This table gives calculated distance to the site's neighbours, change in volume per atom and density of states near the Fermi level for 14 tin-doped crystals. The calculations used PBEsol and were run in Quantum ESPRESSO 7.5.

```
crystal     crystal structure                                                               defect  mean distance to neighbours (Å)  change in volume (%)  DOS within 0.4 eV of the Fermi level (states/eV per atom)
Al10WMo                  P312                                           Sn-doped, cell of 36 atoms                             2.85                   1.5                                                      0.209
WSiGe                    I4mm                                           Sn-doped, cell of 27 atoms                             2.73                   1.8                                                      0.201
AlRu                     R-3m  Sn-doped, −1.5% biaxial strain in the (111) plane, cell of 32 atoms                             2.61                   0.9                                                      0.689
Hf2TiCN2                 I4mm                                           Sn-doped, cell of 30 atoms                             2.25                   1.9                                                      0.286
ScPd3              Cu3Au type                                           Sn-doped, cell of 32 atoms                             2.84                   1.0                                                      0.295
WSi2                   I4/mmm                                           Sn-doped, cell of 27 atoms                             2.69                   2.5                                                      0.139
Ta2NbRu3               P4/mmm                                           Sn-doped, cell of 24 atoms                             2.93                  -0.2                                                      0.893
AlIn2Sb2As               P3m1                                           Sn-doped, cell of 24 atoms                             2.71                  -0.3                                                      0.133
NbMoN2                  P-6m2                                           Sn-doped, cell of 36 atoms                             2.35                   2.2                                                      0.391
MoN                  P6_3/mmc                                           Sn-doped, cell of 32 atoms                             2.25                   1.7                                                      0.401
Hf2TaNbN4               P-6m2                                           Sn-doped, cell of 32 atoms                             2.39                   1.5                                                      0.334
In7Pd3                  Im-3m                                           Sn-doped, cell of 40 atoms                             2.73                   0.1                                                      0.220
GaIn2BiP2                P3m1                                           Sn-doped, cell of 24 atoms                             2.65                  -1.0                                                      0.096
Rh2As            antifluorite                                           Sn-doped, cell of 24 atoms                             2.58                   2.2                                                      0.449
```

The highest density of states near the Fermi level belongs to Sn-doped Ta2NbRu3 (0.893 states/eV per atom), the lowest density of states near the Fermi level to Sn-doped GaIn2BiP2 (0.096 states/eV per atom). In this set, the density of states near the Fermi level and the distance to the site's neighbours seem to vary independently of each other. The 3 crystals that contain niobium have a mean density of states near the Fermi level of 0.539 states/eV per atom, the rest one of 0.283 states/eV per atom.